Using the unnamed code with PBEsol, we obtained the minimum direct gap and Debye temperature of 8 crystals that contain indium, listed in the table below.

```
crystal	structure	minimum direct gap (eV)	elastic Debye temperature (K)
AlGaInSb3	Cm	0.3	239.2
In3AsP2	I-4m2	0.2	272.3
GaIn2AsP2	Cm	0.4	304.7
GaIn6P7	R3	0.7	309.1
LuIn3C3	P6_3/mmc	0.3	407.7
YIn3C3	P6_3/mmc	0.4	447.2
La2ScInO6	P2_1/c	3.7	454.5
ScAlIn2O6	C2/m	1.6	575.0
```

The Debye temperature is highest for ScAlIn2O6 at 575.0 K and lowest for AlGaInSb3 at 239.2 K. In most pairs of crystals, the one with the larger minimum direct gap also has the higher Debye temperature.

GaIn2AsP2 and LuIn3C3 go against this tendency. GaIn2AsP2 has the larger minimum direct gap (0.4 eV against 0.3 eV), yet its Debye temperature, 304.7 K, is lower than that of LuIn3C3, 407.7 K. Crystals that contain gallium (3 in the table) reach a mean Debye temperature of 284.3 K, compared with 431.3 K for the rest.